Calculated densities of states near the Fermi level of crystals of space group Cm

Values of densities of states near the Fermi level were computed with PBE in SIESTA 5.4.2 for 7 crystals of space group Cm. They are listed below. Values of the mean atomic mass follow from the composition and were not obtained from the calculations.

| crystal | DOS within 0.2 eV of the Fermi level (states/eV per atom) | mean atomic mass (u) |
|---|---|---|
| IrTeS | 0.32 | 117.29 |
| W2MoN3 | 0.52 | 84.28 |
| Al3GaSb3N | 0.15 | 66.24 |
| Nb5VN3 | 0.45 | 61.94 |
| Al5Cu3Rh2 | 0.34 | 53.14 |
| Fe3NiC4 | 0.59 | 34.28 |
| Si5GeC2 | 0.23 | 29.63 |

Comparing the density of states near the Fermi level with the mean atomic mass for these crystals gives no clear relation. The density of states near the Fermi level ranges from 0.15 states/eV per atom for Al3GaSb3N to 0.59 states/eV per atom for Fe3NiC4.